# Computed mean nearest-neighbour distance, band gap and density of crystals that contain copper

For 8 crystals that contain copper we calculated the mean nearest-neighbour distance, band gap and density with PBE+D3 in GPAW, and the results are gathered in the table below.

| crystal | structure | mean nearest-neighbour distance (Å) | band gap (eV) | density (g/cm³) |
|---|---|---|---|---|
| Cu2O | R-3m | 1.877 | 1.044 | 3.96 |
| Cu2S | R-3m | 2.214 | 0.685 | 4.61 |
| CuCl | wurtzite | 2.306 | 0.621 | 4.25 |
| CuSe | P4/nmm | 2.432 | 0.000 | 6.50 |
| AlCuTe2 | I-42d | 2.588 | 1.202 | 5.28 |
| Cu2Se | R-3m | 2.331 | 0.585 | 5.74 |
| ZnCu | R-3m | 2.573 | 0.000 | 8.61 |
| GaCuI4 | P2/m | 2.817 | 0.000 | 5.62 |

- Looking at the density, the values span from 3.96 g/cm³ for Cu2O to 8.61 g/cm³ for ZnCu.
- As a rule of thumb for this table, a larger band gap goes along with a lower density, though not in every case.
- One exception to this is AlCuTe2, which has a larger band gap than CuCl (1.202 eV against 0.621 eV), yet its density of 5.28 g/cm³ is higher than the 4.25 g/cm³ of CuCl.
- A clean trend appears in the series Cu2O 3.96 g/cm³, Cu2S 4.61 g/cm³, Cu2Se 5.74 g/cm³: as one element is exchanged for the next one down its group, the density goes up at each step.